Crystals of space group C2/m: static permittivity, Debye temperature and Poisson's ratio

The table lists the static permittivity, Debye temperature and Poisson's ratio of 13 crystals of space group C2/m, calculated with PBEsol in VASP 6.6.1.

| crystal | static relative permittivity | elastic Debye temperature (K) | Poisson's ratio |
|---|---|---|---|
| Ca2CdC3N6 | 9.49 | 356.57 | 0.38 |
| La2YCu3O6 | 12.10 | 304.96 | 0.38 |
| Ba2LaNbO6 | 48.73 | 347.33 | 0.35 |
| Sr2BiSbO6 | 28.95 | 358.13 | 0.34 |
| Lu2Si2O7 | 8.94 | 464.78 | 0.31 |
| ScAlO3 | 11.94 | 695.03 | 0.29 |
| Zn3Si2GeN6 | 48.93 | 684.96 | 0.29 |
| Na3ScIn2S6 | 15.64 | 352.16 | 0.25 |
| YAl2GaN4 | 65.41 | 724.91 | 0.25 |
| Ba4Sr2H3N3 | 20.04 | 250.05 | 0.25 |
| Na3LuY2S6 | 13.24 | 341.91 | 0.23 |
| Li4BrCl3 | 12.68 | 372.85 | 0.23 |
| Na3Lu2YS6 | 13.27 | 323.61 | 0.23 |

YAl2GaN4 has the highest static permittivity in the table, 65.41, and Lu2Si2O7 the lowest, 8.94. Sorting by static permittivity gives no clear order in Poisson's ratio. Averaged over the 4 crystals that contain nitrogen, the static permittivity is 35.97, against 18.39 for the remainder. These calculations do not show whether all of these crystals can be made. Some exist only on paper.